Mean nearest-neighbour distance and density: results for crystals that contain zinc

We ran PET-MAD-S 1.6 calculations in UPET for 18 crystals that contain zinc. The table shows the resulting mean nearest-neighbour distance and density. The column with mean atomic mass needs no calculation. The formula fixes it.

```
crystal        structure  mean atomic mass (u)  mean nearest-neighbour distance (Å)  density (g/cm³)
Lu6ZnGeC2         P4/mmm                   121                                 2.51            9.957
ZnAg6Sn             Pmm2                   104                                 2.87            9.753
HfZn2        cubic Laves                   103                                 2.71           10.737
ZnPtAs2              R3m                   103                                 2.40            7.795
Zn3HgTeSe3            Cm                    95                                 2.51            6.122
MgZnTe2             R-3m                    86                                 2.91            5.686
TiZn2Pd          Heusler                    71                                 2.65            8.274
Y3ZnN              Pm-3m                    69                                 2.58            5.304
Zn3Cd2Se2S3          R3m                    68                                 2.41            4.864
ZnAgSi             P-6m2                    67                                 2.57            6.789
Zn3Be2Te3S2           Cm                    66                                 2.34            4.859
Ti3TaZn2Si2         C2/m                    64                                 2.73            7.122
CaZn3Cu2          P6/mmm                    61                                 2.61            6.285
Cu2ZnSnS4          I-42m                    55                                 2.32            4.591
Zn2AlAgS4          I-42m                    49                                 2.31            4.006
ZnS               P6_3mc                    49                                 2.33            4.130
ZnS             wurtzite                    49                                 2.33            4.126
MgZn2O3             Imm2                    34                                 1.97            4.760
```

In mean nearest-neighbour distance, MgZn2O3 sits at the bottom with 1.97 Å. MgZnTe2 sits at the top with 2.91 Å. Crystals with a higher density mostly have a larger mean nearest-neighbour distance as well. The trend fails for Lu6ZnGeC2 and MgZnTe2. Lu6ZnGeC2 has the higher density of the two, 9.957 g/cm³ against 5.686 g/cm³. Still, its mean nearest-neighbour distance is smaller, at 2.51 Å against 2.91 Å.